# Crystals that contain zinc: calculated elastic constant C44 and Poisson's ratio

This table gives the elastic constant C44 and Poisson's ratio of 10 crystals that contain zinc. Every value was computed with AM05 using SIESTA 5.4.2.

| crystal | structure | C44 (GPa) | Poisson's ratio |
|---|---|---|---|
| ZnIn2O4 | spinel | 69.89 | 0.3245 |
| Zn2HgS3 | P3m1 | 23.17 | 0.3252 |
| Zn2TeSe | P3m1 | 20.05 | 0.3276 |
| Mg2Zn3Se5 | R3m | 16.95 | 0.3312 |
| MgZnSe2 | P6_3mc | 16.36 | 0.3324 |
| Mg3ZnSe4 | P-43m | 25.71 | 0.3397 |
| Zn2SeS | P-4m2 | 38.90 | 0.3399 |
| Zn6Se5S | P3m1 | 21.47 | 0.3422 |
| MgZnO2 | P3m1 | 44.78 | 0.3526 |
| ZnCd3Se4 | P-43m | 25.13 | 0.3654 |

Between Poisson's ratio and elastic constant C44, the table shows no evident link.